# Computed density of states near the Fermi level, density and mean nearest-neighbour distance across crystals that contain hafnium

For 11 crystals that contain hafnium, we calculated the density of states near the Fermi level, density and mean nearest-neighbour distance with WC as implemented in SIESTA 5.4.2. The calculations do not provide the mean atomic mass. It is obtained from the formula of each crystal.

```
crystal     structure  DOS within 0.2 eV of the Fermi level (states/eV per atom)  mean atomic mass (u)  density (g/cm³)  mean nearest-neighbour distance (Å)
HfB         rock salt                                                      0.537                  94.7           11.365                                 2.40
Hf2SiC           Imm2                                                      0.711                  99.3           11.476                                 2.24
SrHfNbPbO6      F-43m                                                      0.333                  66.2            8.103                                 2.19
HfRu        CsCl type                                                      0.235                 139.8           13.988                                 2.78
HfVCN             R3m                                                      0.446                  63.9           10.243                                 2.15
Hf6O            P-31m                                                      0.513                 155.3           13.596                                 2.25
HfTiW2Mo2        Imm2                                                      0.492                 131.0           12.532                                 2.78
HfVMn            Imma                                                      0.665                  94.8           10.694                                 2.62
Hf2WC3         I4/mmm                                                      0.348                  96.1           13.829                                 2.22
HfZn3          I4/mmm                                                      0.313                  93.7           10.136                                 2.70
HfWS5            I4mm                                                      0.479                  74.7            3.624                                 2.28
```

Hf2SiC shows the highest density of states near the Fermi level, 0.711 states/eV per atom. At the other end, HfRu has the lowest density of states near the Fermi level, 0.235 states/eV per atom. The mean atomic mass does not follow the density of states near the Fermi level in any clear way here.